### Densities of states near the Fermi level across crystals of space group R3m

Here are 14 crystals of space group R3m. Their densities of states near the Fermi level were calculated with r2SCAN in VASP. The crystal structures used here were relaxed with PBE first. Mean atomic mass comes straight from the formula, not from the calculations.

```
crystal     DOS within 0.2 eV of the Fermi level (states/eV per atom)  mean atomic mass (u)
Fe3GeSn                                                          0.60                 71.78
Ta4B3                                                            0.49                108.03
In4AuSb5                                                         0.41                126.50
TaNb2VC4                                                         0.39                 58.22
Ni3PtSn4                                                         0.37                105.75
YSc2Al2Sb5                                                       0.32                 84.16
Cu3AgPt                                                          0.32                 98.72
Al2Cu2Ag                                                         0.27                 57.79
Zr2Hf3C2N3                                                       0.23                 78.40
Li3ZnSn                                                          0.21                 40.98
Ga2AsN                                                           0.12                 57.09
Li2MgGe2Sn                                                       0.12                 50.36
Ga4AsP2N                                                         0.05                 53.72
InBAsN                                                           0.03                 53.64
```

The density of states near the Fermi level and the mean atomic mass tend to move together: higher density of states near the Fermi level, higher mean atomic mass. Fe3GeSn breaks the pattern relative to Ni3PtSn4, with a higher density of states near the Fermi level (0.60 states/eV per atom vs 0.37 states/eV per atom) but a lower mean atomic mass (71.78 u vs 105.75 u). Ga4AsP2N and Li3ZnSn go against the trend too. The density of states near the Fermi level is higher for Li3ZnSn (0.21 states/eV per atom against 0.05 states/eV per atom), but the mean atomic mass of Li3ZnSn is lower (40.98 u against 53.72 u).